Transverse speed of sound and maximum zone-centre phonon frequency without LO shift for crystals of space group P-3m1

We calculated the transverse speed of sound and maximum zone-centre phonon frequency without LO shift of 14 crystals of space group P-3m1 with PBE, using SIESTA. The values are collected below.

| crystal | transverse speed of sound (km/s) | max. phonon at Γ, no LO shift (cm⁻¹) |
|---|---|---|
| Li2ZrN2 | 5.19 | 618.91 |
| TaMoC2 | 4.13 | 647.42 |
| Hf2TiCN2 | 4.02 | 625.09 |
| Li2HfN2 | 4.02 | 626.97 |
| TaNbC2 | 3.98 | 607.86 |
| Mg3P2 | 3.56 | 336.52 |
| ScTaS2 | 3.40 | 332.10 |
| YIn2N3 | 3.39 | 538.12 |
| NaLiTa2O4 | 3.35 | 649.06 |
| Ta2Mo | 2.06 | 195.15 |
| ZnPtGe2 | 1.70 | 232.36 |
| KTlCl2 | 1.42 | 160.01 |
| KTlBr2 | 1.21 | 128.97 |
| KTlI2 | 1.06 | 115.20 |

There is a general tendency for the maximum zone-centre phonon frequency without LO shift to be higher in crystals where the transverse speed of sound is higher. Compare Li2ZrN2 and NaLiTa2O4: the transverse speed of sound of Li2ZrN2 is higher (5.19 km/s against 3.35 km/s), while its maximum zone-centre phonon frequency without LO shift of 618.91 cm⁻¹ is lower than the 649.06 cm⁻¹ of NaLiTa2O4.

The mean transverse speed of sound is 1.23 km/s for the 3 crystals that contain potassium and 3.53 km/s for all others. The highest transverse speed of sound in the table belongs to Li2ZrN2 (5.19 km/s), the lowest to KTlI2 (1.06 km/s). The series KTlCl2 1.42 km/s, KTlBr2 1.21 km/s, KTlI2 1.06 km/s shows the transverse speed of sound decreasing with each heavier element of the group.